Band gap and effective electron mass of crystals that contain tin

The following 8 crystals that contain tin are listed with their band gap and effective electron mass, as calculated in CP2K with PBEsol. The crystal structures were relaxed beforehand with PBE. The column of mean atomic mass follows directly from each formula.

| crystal | structure | band gap (eV) | mean atomic mass (u) | electron mass (mₑ) |
|---|---|---|---|---|
| Li8SnO6 | R-3 | 3.70 | 18.0 | 0.57 |
| Ba2SrSn3O9 | P-3m1 | 0.43 | 57.5 | 0.12 |
| BaSn3Pb2O9 | P4/mmm | 0.54 | 70.1 | 0.18 |
| Ti5SnN8 | R-3m | 0.67 | 33.6 | 0.44 |
| Cs2CdSnI6 | P4/m | 0.64 | 125.8 | 0.36 |
| SnSiO4 | C2 | 2.54 | 35.1 | 0.65 |
| Ti2SiSnO8 | I-4m2 | 2.24 | 30.9 | 1.15 |
| SrSnO3 | P4/mbm | 1.22 | 50.9 | 0.25 |

Crystals with a larger band gap mostly have a larger effective electron mass as well. The tendency does not hold for Li8SnO6 and Ti2SiSnO8. Although the band gap of Li8SnO6 (3.70 eV) is larger than that of Ti2SiSnO8 (2.24 eV), its effective electron mass (0.57 mₑ) is smaller than that of Ti2SiSnO8 (1.15 mₑ). The band gap of Li8SnO6, 3.70 eV, is the largest in the table. That of Ba2SrSn3O9, 0.43 eV, is the smallest.